### Computed transverse speed of sound and lattice parameter a of crystals of space group P-6m2 that contain bismuth

For 9 crystals of space group P-6m2 that contain bismuth we calculated the transverse speed of sound and lattice parameter a with PET-OMat-S in UPET 0.3.1, and the results are gathered in the table below.

```
crystal	transverse speed of sound (km/s)	a (Å)
Ni2BiAs	1.691	3.90
InPd4Bi	1.261	4.67
Sc2TlBi3	0.742	4.63
InNi3Bi	1.937	4.31
Cu2SnBi	1.736	4.32
Mn3GaFe3Bi	2.103	5.42
Cu2BiSb	1.530	4.30
Fe12SnPbBi2	2.083	5.68
Cr2BiSb	2.106	4.03
```

No clear trend links the lattice parameter a to the transverse speed of sound in the data shown here. The transverse speed of sound ranges from 0.742 km/s for Sc2TlBi3 up to 2.106 km/s for Cr2BiSb.